Values of elastic constant C12 and Young's modulus for crystals of space group P4/mmm

The table lists elastic constant C12 and Young's modulus for 12 crystals of space group P4/mmm. All values were calculated with PBE+D3 in CP2K.

```
crystal     C12 (GPa)  Young's modulus (GPa)
LiAgBrCl        29.65                     36
K4HF3           20.64                     36
K4HI3           10.94                     15
CaLi4Se2I2      21.57                     31
GaAlN2          17.39                    440
Cs2IBr           5.32                     17
SrLi4Se2I2      20.86                     30
NaLaPI          49.34                     69
Rb2IBr           4.31                     18
GaAlAs2         84.36                     61
K2IBr            3.00                     17
BaLi4Se2I2      22.04                     26
```

The Young's modulus is highest for GaAlN2 (440 GPa) and lowest for K4HI3 (15 GPa). In general, the higher the Young's modulus, the higher the elastic constant C12. Compare GaAlN2 and BaLi4Se2I2. The Young's modulus is higher for GaAlN2 (440 GPa) than for BaLi4Se2I2 (26 GPa). The elastic constant C12 is lower for GaAlN2 (17.39 GPa) than for BaLi4Se2I2 (22.04 GPa). Rb2IBr and K4HI3 break the tendency too. Rb2IBr has the higher Young's modulus, 18 GPa against 15 GPa. Yet its elastic constant C12 is lower: 4.31 GPa against 10.94 GPa. The table can be split by whether the crystals contain iodine. The 8 that do have a mean Young's modulus of 28 GPa. The others have a mean of 143 GPa. Going down the group in K2IBr 17 GPa, Rb2IBr 18 GPa, Cs2IBr 17 GPa, the Young's modulus does not change in one direction throughout.